The table below gives the minimum direct gaps of 7 crystals that contain nitrogen, calculated with G0W0@PBEsol in VASP. Each structure had already been relaxed with PBE, and these calculations were performed on the resulting geometries. Of the quantities tabulated, only the mean atomic mass is obtained from the formula rather than calculated.

| crystal | mean atomic mass (u) | minimum direct gap (eV) |
|---|---|---|
| YInN2 (P4/nmm) | 57.94 | 1.40 |
| InAlN2 (P-4m2) | 42.45 | 1.89 |
| Ca2NF (P-3m1) | 28.29 | 2.50 |
| ScAlN2 (P-6m2) | 24.99 | 2.72 |
| AlGa2B3N6 (P3m1) | 23.57 | 4.10 |
| GaAl3N4 (Pm) | 25.84 | 4.82 |
| AlB5N6 (R3) | 13.76 | 7.22 |

Of the crystals listed, AlB5N6 has the largest minimum direct gap, at 7.22 eV, and YInN2 the smallest minimum direct gap, at 1.40 eV. As a rule, though not without exceptions, the crystals with a higher mean atomic mass are those with a smaller minimum direct gap. An exception is GaAl3N4 compared with ScAlN2: although the mean atomic mass of GaAl3N4 is higher (25.84 u against 24.99 u), its minimum direct gap is larger (4.82 eV against 2.72 eV).